# Crystals that contain indium: minimum direct gaps

Listed below are 8 crystals that contain indium together with their minimum direct gaps. The values come from HSE06@PBE calculations performed in GPAW 26.7.0. Structural relaxation was carried out beforehand with PBE, and the resulting structures were used without further change. The mean atomic mass column follows from the formula of each crystal and is included for reference.

```
crystal              mean atomic mass (u)  minimum direct gap (eV)
Al4In4Sb3AsP4 (R3m)                    71                      0.8
GaIn2BiS6 (R3)                         70                      2.1
Al3InO6 (R3)                           29                      5.3
InS (I4/mcm)                           73                      0.8
Ga4In4As3P5 (P1)                       70                      1.0
CaLiInF6 (P-31c)                       31                      7.8
Y3AlGa3InN8 (Pm)                       46                      2.6
InBN2 (R3m)                            38                      1.8
```

Crystals with a larger minimum direct gap tend to have a lower mean atomic mass, although the trend is not without exceptions. GaIn2BiS6 and InBN2 run counter to this tendency. GaIn2BiS6 has the larger minimum direct gap of the two, 2.1 eV against 1.8 eV, but a higher mean atomic mass, 70 u against 38 u.